For each of 11 crystals of the WC type, the table shows the lattice parameter c and density of states near the Fermi level. These figures were computed with vdW-DF-cx, using SIESTA.

```
crystal  c (Å)  DOS within 0.2 eV of the Fermi level (states/eV per atom)
NbN      2.872                                                       0.12
NbAs     3.491                                                       0.20
MoP      3.199                                                       0.39
InP      3.458                                                       0.50
WN       2.899                                                       0.50
NbS      3.315                                                       0.61
LiIr     4.362                                                       0.65
IrRu     4.319                                                       0.90
RuMo     4.413                                                       0.90
HfAl     4.845                                                       1.09
CuIr     4.306                                                       1.16
```

In most pairs of crystals, the one with the larger lattice parameter c also has the higher density of states near the Fermi level. Compare NbAs with WN. With 3.491 Å against 2.899 Å, NbAs has the larger lattice parameter c. Its density of states near the Fermi level, however, is lower, at 0.20 states/eV per atom against 0.50 states/eV per atom.